Films with (100) faces that contain nitrogen: band gap, electron affinity and mean nearest-neighbour distance

The table below lists the band gap, electron affinity and mean nearest-neighbour distance of 11 films with (100) faces that contain nitrogen, as calculated with r2SCAN in the unnamed code.

```
crystal	crystal structure	film	band gap (eV)	electron affinity (eV)	mean nearest-neighbour distance (Å)
Hf2N2O(100)	C2/m	17.8 Å	2.4	2.6	2.10
Sc4AlN5(100)	I4/m	13.9 Å	0.9	2.9	2.10
Sc3Al2N5(100)	C2/m	3.5 Å	1.2	3.7	1.98
Sc5AlN6(100)	C2/m	19.9 Å	0.5	3.0	2.16
AlGa2N3(100)	Imm2	9.5 Å	2.4	3.5	1.87
Sc4InN5(100)	C2/m	13.8 Å	0.0	3.3	2.13
GaAlN2(100)	P-4m2	14.1 Å	2.6	3.3	1.88
Sc3GaN4(100)	I4/mmm	4.5 Å	1.7	2.2	2.10
ZnAlNO(100)	Pca2_1	11.0 Å	2.2	3.5	1.83
TaZn2N3(100)	Cmc2_1	4.9 Å	2.3	3.2	1.92
Sc2GaN3(100)	Cmc2_1	5.4 Å	1.4	1.9	2.00
```

As the band gap increases, the mean nearest-neighbour distance mostly decreases. An exception is Hf2N2O(100). Its band gap of 2.4 eV exceeds the 1.2 eV of Sc3Al2N5(100), but its mean nearest-neighbour distance, 2.10 Å, is larger than that of Sc3Al2N5(100), 1.98 Å.